## Exercise: minimum direct gaps for crystals of space group P4/mmm

We look at 8 crystals of space group P4/mmm. The table gives their minimum direct gaps. The values were calculated in SIESTA with PBE+U. Structure relaxation was done earlier, with r2SCAN. The mean atomic mass was worked out from the formula. It is not a result of the calculations.

| crystal | mean atomic mass (u) | minimum direct gap (eV) |
|---|---|---|
| SrTiAl2O6 | 29 | 1.01 |
| SrZrAl2O6 | 33 | 2.30 |
| Sr2ZrTiO6 | 41 | 2.57 |
| SrHfAl2O6 | 42 | 2.78 |
| NaTi2BiO6 | 42 | 2.65 |
| Sr2TiSnO6 | 44 | 2.82 |
| Sr2HfTiO6 | 50 | 2.57 |
| Sr2TiPbO6 | 53 | 0.91 |

Of all the crystals, Sr2TiSnO6 has the largest minimum direct gap. It is 2.82 eV. At the other end stands Sr2TiPbO6, with 0.91 eV. The mean atomic mass and the minimum direct gap show no clear relation in this table.

The calculations say nothing about whether each crystal can actually be made. Some of them exist only on paper.